What follows is a table of density of states near the Fermi level and work function for 13 films with (010) faces, computed with PBE in VASP. All calculations start from structures already relaxed with PBEsol.

| crystal | crystal structure | film | DOS within 0.2 eV of the Fermi level (states/eV per atom) | work function (eV) |
|---|---|---|---|---|
| ZrTiC2(010) | Pmmn | 9.0 Å | 0.16 | 4.08 |
| AuSe(010) | C2/m | 7.5 Å | 0.25 | 4.89 |
| PdPtSi2(010) | Pmn2_1 | 11.1 Å | 0.31 | 4.83 |
| Ga(010) | Cmce | 7.6 Å | 0.41 | 4.37 |
| PtIrSi2(010) | P2_1/m | 7.1 Å | 0.45 | 4.87 |
| TiIrSi2(010) | P2_1/m | 4.0 Å | 0.56 | 4.84 |
| TaWSi2Ge2(010) | Amm2 | 9.3 Å | 0.59 | 4.25 |
| ZrTiSi2(010) | P2_1/m | 7.4 Å | 0.59 | 3.70 |
| TiSi2(010) | Fddd | 6.1 Å | 0.61 | 4.68 |
| Sc3CoC4(010) | Immm | 8.6 Å | 0.71 | 4.03 |
| Fe2Co(010) | – | 8 Å, Fe at the surface | 0.91 | 4.88 |
| Ru2P(010) | Pnma | 3.8 Å | 1.25 | 4.75 |
| TaNb(010) | Cmmm | 9.3 Å | 1.29 | 4.69 |

The largest work function in the table belongs to AuSe(010) at 4.89 eV, and the smallest to ZrTiSi2(010) at 3.70 eV. In this table, density of states near the Fermi level and work function don't appear to be related in any clear way.